## Films that contain calcium: surface energy and band gap

The following table gathers the surface energy and band gap of 10 films that contain calcium. All values come from calculations with PBEsol, carried out in VASP.

```
crystal	crystal structure	film	surface energy (J/m²)	band gap (eV)
CaGe2(11-20)	R-3m	8.0 Å	0.871	0.0
CaZnNiP2(100)	I-4m2	3.9 Å	0.893	0.0
CaNi2Ge2(100)	I4/mmm	8.1 Å	1.333	0.0
CaB6(110)	Pm-3m	5.8 Å	3.040	0.0
Ca2GaAg(010)	Amm2	4.1 Å	0.731	0.0
Ca2MgZnPd(100)	Imm2	6.5 Å	0.865	0.0
CaPd2As2(100)	I4/mmm	4.3 Å	0.839	0.0
CaSi2(11-20)	R-3m	7.7 Å	1.001	0.0
CaZn2Sb2(10-11)	P-3m1	10.2 Å	0.370	0.3
CaCdF4(11-20)	R-3m	3.8 Å	0.514	4.4
```

In most cases, a crystal with a higher surface energy has a smaller band gap, though this should be read as a tendency rather than a strict rule. Looking closely, CaCdF4(11-20) and CaZn2Sb2(10-11) do not fit the pattern. The surface energy is 0.514 J/m² for CaCdF4(11-20) and 0.370 J/m² for CaZn2Sb2(10-11), while the band gap is 4.4 eV for CaCdF4(11-20) and 0.3 eV for CaZn2Sb2(10-11), so the band gap of CaCdF4(11-20) is larger. In the table, CaB6(110) has the highest surface energy and CaZn2Sb2(10-11) the lowest, with values of 3.040 J/m² and 0.370 J/m² respectively.